# Volume per atom and formation energy computed for crystals that contain aluminium

We calculated the volume per atom and formation energy of 11 crystals that contain aluminium with PBEsol, using VASP. The results are listed below.

\begin{tabular}{lrrr}
\hline
crystal & structure & volume per atom (Å³) & formation energy (eV/atom) \\
\hline
ZnAlInSe4 & I-4 & 24.9 & -0.68 \\
InAlSb2 & Ima2 & 31.9 & -0.08 \\
Al5Mo & R-3c & 15.2 & -0.24 \\
Al5CoNi2Rh2 & C2/m & 12.3 & -0.80 \\
Al3GaSbAs3 & Amm2 & 24.4 & -0.29 \\
Al3In2SbAs4 & Cm & 26.1 & -0.27 \\
Al2Ga3InN6 & Cm & 11.7 & -0.78 \\
Al5Ga3As4P4 & Cm & 22.0 & -0.23 \\
AlIn4Sb4P & P4mm & 25.8 & 0.11 \\
LuAlBi2O6 & P4/mmm & 12.8 & -1.96 \\
Sc2AlInN4 & Cm & 10.9 & -1.25 \\
\hline
\end{tabular}

The formation energy ranges from -1.96 eV/atom for LuAlBi2O6 to 0.11 eV/atom for AlIn4Sb4P. Compared pair by pair, the crystal whose volume per atom is larger usually has the higher formation energy too. The tendency does not hold for ZnAlInSe4 and Al5Mo. Although ZnAlInSe4 has a larger volume per atom (24.9 Å³ against 15.2 Å³), its formation energy of -0.68 eV/atom is lower than the -0.24 eV/atom of Al5Mo. Averaged over the 4 crystals that contain antimony, the formation energy is -0.13 eV/atom. For the rest it is -0.85 eV/atom. Whether all of these crystals can be made is not shown by such calculations. Some exist only on paper.